A table of crystals that contain lithium with their elastic constant C12, elastic constant C44 and elastic constant C11

Calculations with PET-MAD-S 1.6 in UPET 0.3.1 give the elastic constant C12, elastic constant C44 and elastic constant C11 for the 11 crystals that contain lithium in the table below. Whether all of these crystals can be made is not something these calculations reveal. Some exist only on paper.

```
crystal            C12 (GPa)  C44 (GPa)  C11 (GPa)
KLi2BN2 (I4/mmm)          53      23.38         98
LiIn2Ag2 (R-3m)           53      11.20         75
LiIn2Ge (Heusler)         49      10.40         33
NaLi4F5 (R-3m)            41      44.48        123
LiAg (CsCl type)          40      30.19         47
Li2VAgO4 (P-6m2)         195       4.04        105
LiBeAs (P6_3/mmc)         52      17.72        184
Li7Mg (Im-3m)             13      12.33         16
LiCu3Sn2 (P-3m1)          68      24.52         87
LiTl (Fd-3m)              31      11.44         26
Li2WGeO6 (P4/m)          110      89.54        281
```

The elastic constant C12 is highest for Li2VAgO4, at 195 GPa, and lowest for Li7Mg, at 13 GPa. If we compare two crystals, the one with the higher elastic constant C11 will in most cases also have the higher elastic constant C12. One exception: NaLi4F5 has a higher elastic constant C11 than LiIn2Ag2 (123 GPa against 75 GPa), while its elastic constant C12 is lower (41 GPa against 53 GPa). Splitting the table in two, we find a mean elastic constant C12 of 96 GPa for the 3 crystals that contain silver and of 52 GPa for the rest.